# Table of minimum direct gaps for crystals that contain silicon

Listed here are 8 crystals that contain silicon together with their minimum direct gaps, as calculated in GPAW at the PBE0@PBE level. All structures used here had previously been relaxed with PBEsol. Unlike the other columns, the mean atomic mass is fixed by the formula and was not calculated.

| crystal | structure | mean atomic mass (u) | minimum direct gap (eV) |
|---|---|---|---|
| HfSi3O8 | P2/m | 32.6 | 4.49 |
| ZrSi2O6 | C222 | 27.0 | 7.77 |
| MgSiSe3 | R-3 | 57.9 | 2.43 |
| SiGe | Ama2 | 50.4 | 1.65 |
| Ca2Si | Pnma | 36.1 | 1.27 |
| Si3Ge2SnN8 | Pm | 32.9 | 4.78 |
| ZnSiO3 | R32 | 28.3 | 6.48 |
| Mg2SiH2O5 | Imm2 | 15.9 | 7.23 |

The minimum direct gap and the mean atomic mass tend to move in opposite directions across the table. The tendency does not hold for MgSiSe3 and Ca2Si. Although MgSiSe3 has a higher mean atomic mass (57.9 u, against 36.1 u for Ca2Si), its minimum direct gap of 2.43 eV is larger than the 1.27 eV of Ca2Si.